**Calculated mean nearest-neighbour distance and lattice parameter c for crystals of space group I-42m that contain phosphorus**

We use UPET to calculate, with PET-MAD-S 1.6, the mean nearest-neighbour distance and lattice parameter c of 7 crystals of space group I-42m that contain phosphorus. The table collects the results. Unlike the other columns, the mean atomic mass is not a calculated result but follows from the formula. Calculations of this kind do not tell us whether all of these crystals can be made. Some of them exist only on paper.

| crystal | mean nearest-neighbour distance (Å) | mean atomic mass (u) | c (Å) |
|---|---|---|---|
| Al4Bi2SbP | 2.5364 | 85 | 12.21 |
| Ga4Bi2SbP | 2.5275 | 106 | 12.19 |
| Ga3InP4 | 2.3845 | 56 | 11.11 |
| Cu2AgPSe4 | 2.3495 | 73 | 10.40 |
| Li3PS4 | 2.1987 | 23 | 10.17 |
| Ga4AsPN2 | 2.1210 | 52 | 10.16 |
| KAg2PS4 | 2.3315 | 52 | 8.29 |

Crystals with a larger lattice parameter c mostly have a larger mean nearest-neighbour distance as well. Compare Li3PS4 and KAg2PS4. The lattice parameter c of Li3PS4 is larger, 10.17 Å against 8.29 Å, but its mean nearest-neighbour distance is smaller: 2.1987 Å against 2.3315 Å. Al4Bi2SbP has the largest lattice parameter c in the table, 12.21 Å, and KAg2PS4 has the smallest lattice parameter c, 8.29 Å.